## Crystals of four elements: densities of states near the Fermi level

Table entries give the densities of states near the Fermi level for 16 crystals of four elements. These values come from MS2 calculations carried out in VASP. The crystal structures had been relaxed with PBE before these calculations. The mean atomic mass is determined by the formula and does not depend on the calculations.

```
crystal       structure  mean atomic mass (u)  DOS within 0.2 eV of the Fermi level (states/eV per atom)
TaVSiC              R3m                  68.0                                                       0.88
Zr4AlCdC2         P-6m2                  66.0                                                       0.55
Hg5Te2SeS2         I4mm                 140.1                                                       0.46
TiRuPb2O6        P4/mmm                  65.9                                                       0.42
Ti4ZnPbC2         P-6m2                  61.0                                                       0.41
TaNb3CN3            R3m                  64.2                                                       0.41
LaYRu4As4          C2/m                  93.2                                                       0.39
Hf4ZnPbC2         P-6m2                 126.3                                                       0.38
Sc2AlGaAs4       P4/mmm                  60.8                                                       0.32
Zn4SnTe4Se         P4mm                  97.0                                                       0.32
NbSnPb2O6        P4/mmm                  72.2                                                       0.31
LiLaPbP2           Pmmm                  83.0                                                       0.27
Ni2Pt2Si3Ge          Pm                  83.1                                                       0.26
K2FeCuF6         P4/mmm                  31.2                                                       0.26
Ba2Hf2Te3Se3      P-6m2                 125.1                                                       0.24
K2HgSnCl6        P4/mmm                  61.0                                                       0.08
```

In this table, the mean atomic mass and the density of states near the Fermi level show no clear relation. Averaged over the 5 crystals that contain carbon, the density of states near the Fermi level is 0.53 states/eV per atom. The remaining crystals average 0.30 states/eV per atom.